## Calculated density and volume per atom for crystals that contain titanium

Here we look at 16 crystals that contain titanium. The table shows their density and volume per atom. We calculated these values with rev-vdW-DF2, using Quantum ESPRESSO 7.5. The average atomic mass is given for reference. It follows from the formula of each crystal.

```
crystal       structure  density (g/cm³)  mean atomic mass (u)  volume per atom (Å³)
Ti2Se2C          I4/mmm            4.559                    53                  19.4
TiGeO4            P-4m2            5.147                    31                   9.9
TiZnPbO4           I4mm            6.817                    55                  13.4
Ti3Sb             Pm-3n            6.342                    66                  17.4
ZrHf2TiSe8        P-3m1            6.449                    94                  24.2
TiPtSe2S2            Cm            6.347                    78                  20.3
TiSnSe4            P2/m            5.488                    80                  24.3
TiPtS4             P2/m            5.414                    62                  19.0
ZrTi2S6           P-3m1            3.487                    42                  20.1
Hf2TiTa2Se10       P3m1            7.483                   104                  23.0
TiMoTe3Se          P3m1            6.710                   101                  25.0
TiMoTe4           P-3m1            6.971                   109                  26.0
ZrTiSe4            P2/m            5.396                    76                  23.3
Ti2ReWS8           Pmm2            5.476                    60                  18.3
TiMoTe2S2         P-6m2            5.914                    77                  21.7
TiTaTe4           P-3m1            7.637                   123                  26.8
```

A pattern appears when we sort by density. As the density becomes higher, the mean atomic mass mostly becomes higher. Some crystals may break the pattern. Be careful with this trend. For TiZnPbO4, the density is 6.817 g/cm³ and the mean atomic mass is 55 u. For TiSnSe4, the density is 5.488 g/cm³ and the mean atomic mass is 80 u. Here the higher density comes with a mean atomic mass that is lower. At first this result may look odd. The atoms of TiSnSe4 are heavier, but TiSnSe4 is less dense than TiZnPbO4. The explanation is the volume per atom: 24.3 Å³ for TiSnSe4 and 13.4 Å³ for TiZnPbO4. Density is mean atomic mass over volume per atom. So the extra room in TiSnSe4 accounts for its lower density. The table contains 4 crystals that contain tellurium. For these, the mean density comes to 6.808 g/cm³. For all others it comes to 5.700 g/cm³. Let us start with the density. TiTaTe4 has the highest density in the table, at 7.637 g/cm³. ZrTi2S6 has the lowest, at 3.487 g/cm³.

Not every crystal here has been made. Some exist only on paper, and calculations of this kind cannot tell us which ones can be.